The minimum direct gap and ionisation energy of films with (11-20) faces

We computed the minimum direct gap and ionisation energy of 14 films with (11-20) faces at the PW91 level in GPAW, and the table gathers the values. Structural relaxation was carried out separately, with PBEsol, ahead of these calculations.

| crystal | crystal structure | film | minimum direct gap (eV) | ionisation energy (eV) |
|---|---|---|---|---|
| BaCaF4(11-20) | R-3m | 8.3 Å | 5.509 | 6.5 |
| Li2HCl(11-20) | R-3m | 8.3 Å | 3.596 | 5.3 |
| Ga2AsP(11-20) | R3m | 3.9 Å | 2.043 | 5.3 |
| GaInAsP(11-20) | P3m1 | 4.1 Å | 1.921 | 5.5 |
| ZnCdSe2(11-20) | P3m1 | 8.3 Å | 1.790 | 5.9 |
| CdS(11-20) | wurtzite | 10.3 Å | 1.763 | 6.1 |
| ZnHgSe2(11-20) | P3m1 | 8.3 Å | 1.290 | 5.7 |
| Ga2PN(11-20) | P3m1 | 7.0 Å | 1.151 | 5.4 |
| GaInBP3(11-20) | P3m1 | 7.5 Å | 1.089 | 5.1 |
| GaInSbP(11-20) | R3m | 8.4 Å | 1.006 | 4.7 |
| In3As2P(11-20) | P3m1 | 8.5 Å | 0.992 | 5.0 |
| Zn2Si2Sb2AsP(11-20) | – | 8 Å, P at the surface | 0.651 | 5.0 |
| GeTe(11-20) | R3m | 10.4 Å | 0.616 | 4.7 |
| TiSiC2(11-20) | P3m1 | 4.9 Å | 0.550 | 4.3 |

As a rule, though not a strict one, the minimum direct gap increases along with the ionisation energy. The trend does not hold for CdS(11-20) and Li2HCl(11-20). Although the ionisation energy of CdS(11-20) is higher (6.1 eV versus 5.3 eV), its minimum direct gap (1.763 eV) is smaller than that of Li2HCl(11-20) (3.596 eV). The tendency also fails for ZnHgSe2(11-20) compared with Ga2AsP(11-20). The ionisation energy of ZnHgSe2(11-20) is higher (5.7 eV against 5.3 eV), and yet its minimum direct gap is smaller than that of Ga2AsP(11-20) (1.290 eV against 2.043 eV). The minimum direct gap ranges from 0.550 eV for TiSiC2(11-20) to 5.509 eV for BaCaF4(11-20).